For this sheet I ran PET-OMat-S calculations in UPET on 16 crystals of space group P-6m2. The table gives the resulting longitudinal speed of sound and Debye temperature.

| crystal | longitudinal speed of sound (km/s) | elastic Debye temperature (K) |
|---|---|---|
| TiNbN2 | 8.9 | 795.9 |
| Ti2MoSiC2 | 8.1 | 679.5 |
| WN2 | 7.2 | 652.8 |
| Zr5HfN6 | 7.2 | 596.0 |
| Zr3HfN4 | 6.9 | 576.6 |
| W4MoN5 | 6.1 | 466.0 |
| Co2AsP | 6.1 | 429.0 |
| TiAl2Ag | 5.9 | 422.1 |
| MgMn6Ge5Sn | 5.2 | 412.8 |
| WP2 | 5.0 | 362.8 |
| Co2AgPd | 4.7 | 328.9 |
| Al9CdFeMo | 4.4 | 264.7 |
| Ba2CuAuAs2 | 3.6 | 223.1 |
| Fe2TeSe | 3.3 | 191.6 |
| AgSn3 | 3.0 | 146.4 |
| Sr7Mg | 2.6 | 121.3 |

The Debye temperature is highest for TiNbN2, with 795.9 K, and lowest for Sr7Mg, with 121.3 K. In most cases, the crystal with the higher Debye temperature also has the higher longitudinal speed of sound.